**Computed density, formation energy and volume per atom of crystals of three elements**

The following table gives the density, formation energy and volume per atom for 10 crystals of three elements. These values come from PBEsol calculations carried out in VASP 6.6.1.

| crystal | structure | density (g/cm³) | formation energy (eV/atom) | volume per atom (Å³) |
|---|---|---|---|---|
| Ir2SiGe | P2_1/m | 13.6 | -0.5361 | 14.776 |
| GaIn2N3 | Cmcm | 7.0 | -0.0363 | 13.488 |
| Hf2TaC | Imm2 | 14.1 | -0.1355 | 16.156 |
| YNi4B | P6/mmm | 7.7 | -0.5127 | 11.974 |
| In6Au2Bi | P-3m1 | 9.1 | -0.1314 | 26.167 |
| Mg2SiPb | P6_3/mmc | 4.8 | 0.3353 | 24.349 |
| Ba2In2O5 | Ima2 | 6.4 | -2.1311 | 16.800 |
| LaCdHg2 | Heusler | 11.2 | -0.5259 | 24.256 |
| TaWSi4 | Cmmm | 9.5 | -0.4763 | 13.876 |
| WBi2O6 | Aea2 | 9.4 | -1.7922 | 13.751 |

Mg2SiPb has the highest formation energy in the table, and Ba2In2O5 has the lowest formation energy. In this table, the formation energy and the density vary largely independently of each other.